For this entry we calculated the minimum direct gaps of 8 crystals that contain cadmium, using r2SCANh as implemented in the unnamed code. We did not relax the structures again here. They come from an earlier relaxation with PBE. Keep in mind that the mean atomic mass is fixed by the formula and is not an output of the calculations.

```
crystal     structure  mean atomic mass (u)  minimum direct gap (eV)
Mg2ZnCdS4          Cm                 44.33                     3.39
Mg2ZnCdO4          Cm                 36.30                     2.64
Mg2ZnCdTe4         Cm                 92.10                     2.37
CdSe         wurtzite                 95.69                     1.57
CdTe         wurtzite                120.00                     1.62
Mg2ZnCdSe4         Cm                 67.79                     2.63
Cd4SeS3          P3m1                 78.10                     1.70
CdS          wurtzite                 72.23                     2.16
```

If you sort by mean atomic mass, you will see the minimum direct gap fall as the mean atomic mass rises for most of the crystals, though not for every one. An exception to watch for is Mg2ZnCdS4. Its mean atomic mass of 44.33 u is above the 36.30 u of Mg2ZnCdO4, and still its minimum direct gap (3.39 eV) is larger than that of Mg2ZnCdO4 (2.64 eV).

The minimum direct gap ranges from 1.57 eV for CdSe up to 3.39 eV for Mg2ZnCdS4. The mean minimum direct gap is 2.76 eV among the 4 crystals that contain zinc and 1.76 eV among the rest. Not every crystal listed here need exist outside the calculation. Calculations of this kind do not show whether they can all be made, and some exist only on paper.